# Table of ionisation energy and band gap for films with (001) faces

Below are 9 films with (001) faces with their ionisation energy and band gap. All values are calculated, with PBEsol in GPAW 26.7.0.

| crystal | crystal structure | film | ionisation energy (eV) | band gap (eV) |
|---|---|---|---|---|
| Ca2MgO3(001) | – | 14 Å, Mg at the surface | 5.577 | 2.898 |
| Si(001) | diamond | 9.5 Å, H-capped | 5.052 | 1.179 |
| HfTiTeO3(001) | – | 7 Å, Te at the surface | 5.151 | 0.487 |
| NaF(001) | rock salt | 11.6 Å | 6.819 | 5.786 |
| Al2O3(001) | C2/m | 5.5 Å | 6.646 | 3.008 |
| HfPbO3(001) | Pnma | 5.8 Å | 5.501 | 3.555 |
| OsSe2(001) | Pa-3 | 5.9 Å | 4.814 | 0.220 |
| GeTe(001) | rock salt | 10.7 Å | 4.692 | 0.502 |
| Zn3Hg2F10(001) | – | 8 Å, Hg at the surface | 6.661 | 2.183 |

In most pairs of crystals, the one with the larger band gap also has the higher ionisation energy. I note HfPbO3(001) and Zn3Hg2F10(001) as one departure from the rule. The band gap of HfPbO3(001) (3.555 eV) is larger than that of Zn3Hg2F10(001) (2.183 eV), and still its ionisation energy, 5.501 eV, is lower than 6.661 eV. The ionisation energy of NaF(001), 6.819 eV, is the highest in the table, and that of GeTe(001), 4.692 eV, is the lowest.